## Calculated distance to the site's neighbours and change in volume per atom of point defects in crystals that contain aluminium

Listed below are the calculated distance to the site's neighbours and change in volume per atom of 15 point defects in crystals that contain aluminium. All values come from PBEsol calculations carried out in Quantum ESPRESSO.

| crystal | crystal structure | defect | mean distance to neighbours (Å) | change in volume (%) |
|---|---|---|---|---|
| YAlIn2N4 | Pm | Cd-doped, cell of 32 atoms | 2.2737 | -0.8 |
| AlGaIn2As4 | R3m | 12.5% Ge | 2.5005 | -0.5 |
| Al2GaP3 | C222 | Ge-doped, cell of 24 atoms | 2.3859 | 0.1 |
| Al2In4Sb3P3 | P3m1 | Si-doped, cell of 36 atoms | 2.6177 | 0.1 |
| ScAlP2 | P3m1 | 5.56% Si | 2.5673 | 0.3 |
| AlIn3N4 | R3m | C-doped, cell of 32 atoms | 2.1426 | 0.4 |
| AlP | Imm2 | Si-doped, −1% biaxial strain in the (110) plane, cell of 32 atoms | 2.4043 | 0.6 |
| AlIn3AsN3 | Pm | 16.7% Sn, +2.4% biaxial strain in the (100) plane | 2.1703 | 0.6 |
| AlNiF5 | Immm | Si-doped, cell of 28 atoms | 1.6931 | 0.9 |
| AlPt | P2_13 | Cd-doped, cell of 32 atoms | 2.7269 | 1.4 |
| Al4Ni3Cu | P4/mmm | Pt-doped, cell of 32 atoms | 2.5826 | 1.5 |
| InAlN2 | R3m | 25% C | 2.0800 | 3.3 |
| GaAlN2 | R-3m | 25% C | 2.1380 | 3.6 |
| AlIn2N3 | P3m1 | 8.33% Ge | 2.4626 | 5.0 |
| YSc3Al3N7 | R3m | 14.3% Si | 2.8525 | 8.9 |

Knowing the change in volume per atom of a crystal in this table gives no clear indication of its distance to the site's neighbours. The change in volume per atom is largest for YSc3Al3N7 with 14.3% Si, at 8.9 %, and smallest for Cd-doped YAlIn2N4, at -0.8 %.